### Calculated mean nearest-neighbour distance and longitudinal speed of sound of crystals of space group P3m1

Using PET-OMAD-S in UPET, we obtain the mean nearest-neighbour distance and longitudinal speed of sound of 8 crystals of space group P3m1. The table below lists the results.

```
crystal	mean nearest-neighbour distance (Å)	longitudinal speed of sound (km/s)
Al3PN2	1.9697	8.832
ZrHfN2	2.2521	6.361
Si7Ge5	2.3828	6.156
TaVN	2.0536	5.677
SiGe7	2.4333	4.990
Ga2InAs2P	2.4403	4.526
Ge2SnTe2Se	2.8493	3.415
ZnCd2Te3	2.7217	3.350
```

The longitudinal speed of sound and the mean nearest-neighbour distance largely run against each other: a higher longitudinal speed of sound usually comes with a smaller mean nearest-neighbour distance. An exception is ZrHfN2: its longitudinal speed of sound of 6.361 km/s is higher than that of TaVN (5.677 km/s), while its mean nearest-neighbour distance of 2.2521 Å is larger than that of TaVN (2.0536 Å). The mean nearest-neighbour distance ranges from 1.9697 Å for Al3PN2 to 2.8493 Å for Ge2SnTe2Se.